## Computed formation energy and maximum atomic spin moment for crystals that contain oxygen

Listed are 15 crystals that contain oxygen with their formation energy and maximum atomic spin moment, each calculated with PBE+U in VASP.

```
crystal     structure  formation energy (eV/atom)  max. spin moment of an atom (μB)
Ba2GdReO6       Fm-3m                       -3.02                               6.9
SrGd2Sc2O7     I4/mmm                       -3.70                               6.8
Ba3Fe2O6       I4/mmm                       -2.48                               4.1
Cs4Mn2O5           Cm                       -1.62                               3.9
Li3MnO3      P4_2/mnm                       -2.13                               3.8
Cs2FeO2          Ibam                       -1.35                               3.7
Ba6Cr5O15         R32                       -2.66                               2.9
VTlPO4           C2/c                       -2.29                               2.7
Cs2Co2O3         Pnma                       -1.39                               2.5
Sc2Cr2O7     I4_1/amd                       -2.84                               2.1
CaYVO4           Cmcm                       -3.17                               1.8
CaVSb2O6           R3                       -2.24                               1.0
SrCaV2O6         Cmcm                       -2.91                               0.9
VHg2O4         spinel                       -1.34                               0.0
SrV2Sb2O9        Aea2                       -2.31                               0.0
```

No clear relation between maximum atomic spin moment and formation energy emerges from the table.